The table lists the maximum zone-centre phonon frequency without LO shift, Debye temperature and minimum optical phonon frequency of 18 crystals of space group P-6m2, calculated with PBEsol in GPAW 26.7.0.

```
crystal     max. phonon at Γ, no LO shift (cm⁻¹)  elastic Debye temperature (K)  min. optical phonon at Γ (cm⁻¹)
TiMoSi2                                   426.68                         535.28                              176
W2MoC3                                    734.80                         689.69                              153
TaW2C3                                    725.62                         593.68                              128
NiPtRu2                                   268.72                         385.33                              110
Cr3Ge2                                    384.19                         436.71                              106
SrScGeH                                   806.60                         327.54                              100
CaLiAs                                    456.43                         355.60                              100
Al2CuIr                                   350.97                         389.97                               84
LaLuO3                                    625.24                         314.66                               84
Al2CuPt                                   342.06                         328.29                               83
Al2CuAg                                   291.38                         351.16                               73
LuY2ScO6                                  650.16                         471.53                               69
BaLiBi                                    337.66                         187.39                               63
CaLiGa                                    343.26                         258.30                               48
Ge3C                                      798.72                         348.37                               48
RbSn2AsBr2                                157.76                         169.23                               43
Na6BiSb                                   195.10                         204.47                               39
KSnPBr2                                   339.51                         161.38                             -225
```

The highest Debye temperature belongs to W2MoC3 (689.69 K), the lowest to KSnPBr2 (161.38 K). A higher Debye temperature mostly goes with a higher minimum optical phonon frequency. Compared with SrScGeH, LuY2ScO6 has a higher Debye temperature, 471.53 K against 327.54 K, and nevertheless a lower minimum optical phonon frequency, 69 cm⁻¹ against 100 cm⁻¹. Likewise, Ge3C combines a higher Debye temperature than LaLuO3 (348.37 K vs. 314.66 K) with a lower minimum optical phonon frequency (48 cm⁻¹ vs. 84 cm⁻¹). The mean Debye temperature is 543.91 K among the 3 crystals that contain carbon and 325.12 K among the others. In the table of phonon frequencies, a negative value represents an imaginary frequency. Such a mode shows that the structure is unstable in the given form.